The following data cover 12 crystals that contain magnesium. For each, the table gives the formation energy, volume per atom and band gap, calculated with PBEsol in the unnamed code.

| crystal | formation energy (eV/atom) | volume per atom (Å³) | band gap (eV) |
|---|---|---|---|
| Sr2MgB2O6 (C2/m) | -2.88 | 11.191 | 4.687 |
| MgVSe2 (C2/m) | -0.81 | 18.764 | 0.000 |
| MgTi (P4/mmm) | 0.24 | 18.734 | 0.000 |
| MgSiO3 (Ibam) | -2.82 | 14.089 | 4.316 |
| SrMg2 (P6_3/mmc) | -0.11 | 30.440 | 0.000 |
| MgMoF6 (R-3) | -2.83 | 15.146 | 0.000 |
| Mg3BeC2 (Pn-3m) | 0.36 | 11.741 | 0.656 |
| MgAu2P (Cmcm) | -0.23 | 17.914 | 0.000 |
| MgHg3O4 (P3m1) | -0.79 | 15.749 | 0.000 |
| Li7Mg (P-6m2) | -0.02 | 20.095 | 0.000 |
| MgCd2NiO4 (P3m1) | -1.24 | 13.631 | 0.000 |
| Mg3SnTe2S2 (P4/mmm) | -0.81 | 23.657 | 0.000 |

Broadly, the volume per atom moves against the band gap: a larger band gap mostly goes with a smaller volume per atom. Compare MgSiO3 with Mg3BeC2: the band gap of MgSiO3 is larger (4.316 eV against 0.656 eV), while its volume per atom is larger (14.089 Å³ against 11.741 Å³). This runs against the tendency. For the 4 crystals that contain oxygen, the mean volume per atom comes to 13.665 Å³. The remaining crystals give a mean of 19.561 Å³. Measured band gaps are usually larger than those calculated with PBEsol.